## Table of bulk modulus, Young's modulus and Poisson's ratio: crystals of space group P3

For this sheet I ran MACE-MPA-0 calculations in MACE on 9 crystals of space group P3. The table gives the resulting bulk modulus, Young's modulus and Poisson's ratio.

| crystal | bulk modulus (GPa) | Young's modulus (GPa) | Poisson's ratio |
|---|---|---|---|
| BaLi2MgAsPO8 | 83.65 | 126 | 0.2487 |
| Si9SnC2 | 66.99 | 89 | 0.2784 |
| LaYBr3Cl3 | 18.81 | 22 | 0.3071 |
| Tl2SnBiAsS6 | 23.64 | 27 | 0.3117 |
| Ba3Zn3AsPTeO14 | 75.21 | 82 | 0.3188 |
| Hf3Ru3BiAs2 | 173.23 | 162 | 0.3445 |
| Ta4NbVN6 | 242.62 | 219 | 0.3493 |
| Pd6SiGe2 | 147.27 | 115 | 0.3703 |
| Zr2HfW3N6 | 244.54 | 157 | 0.3933 |

Crystals with a higher bulk modulus mostly have a higher Young's modulus as well. I note an exception in Ba3Zn3AsPTeO14 and Si9SnC2: Ba3Zn3AsPTeO14 has the higher bulk modulus (75.21 GPa, against 66.99 GPa for Si9SnC2), while its Young's modulus of 82 GPa is lower than the 89 GPa of Si9SnC2. Among these crystals, the Young's modulus of Ta4NbVN6 is highest, at 219 GPa, while that of LaYBr3Cl3 is lowest, at 22 GPa.